Results for crystals of space group P4/mmm: formation energy and volume per atom

For 10 crystals of space group P4/mmm, the formation energy and volume per atom were calculated with r2SCAN in VASP 6.6.1. The results are given in the following table. The values of mean atomic mass were taken from the formulas and are not outputs of the calculations.

| crystal | formation energy (eV/atom) | mean atomic mass (u) | volume per atom (Å³) |
|---|---|---|---|
| HgPtTeSe | −0.03 | 150.56 | 22.5 |
| TaRh6W | −0.44 | 122.78 | 14.3 |
| Ta3As5 | 0.07 | 114.68 | 17.0 |
| Zn3SnTe4 | −0.21 | 103.16 | 25.7 |
| Nb2Ru9Mo | −0.11 | 99.28 | 14.4 |
| NaBiS2 | −0.79 | 74.02 | 22.8 |
| ZrHf2TiC2N2 | −1.58 | 68.51 | 11.7 |
| BaNa2IN | −0.71 | 64.84 | 26.9 |
| NaZn4As3 | −0.30 | 63.66 | 20.7 |
| Mg3Ag2P2Se | −0.51 | 53.70 | 18.6 |

At 26.9 Å³, the volume per atom of BaNa2IN is the largest in this set. That of ZrHf2TiC2N2, at 11.7 Å³, is the smallest. Comparing mean atomic mass with volume per atom across the table does not reveal a consistent trend. The 3 crystals that contain sodium have a mean volume per atom of 23.5 Å³, compared with 17.7 Å³ for the remaining crystals. Despite closely similar values of mean atomic mass (64.84 u for BaNa2IN, 63.66 u for NaZn4As3), the volume per atom is 26.9 Å³ for BaNa2IN and 20.7 Å³ for NaZn4As3.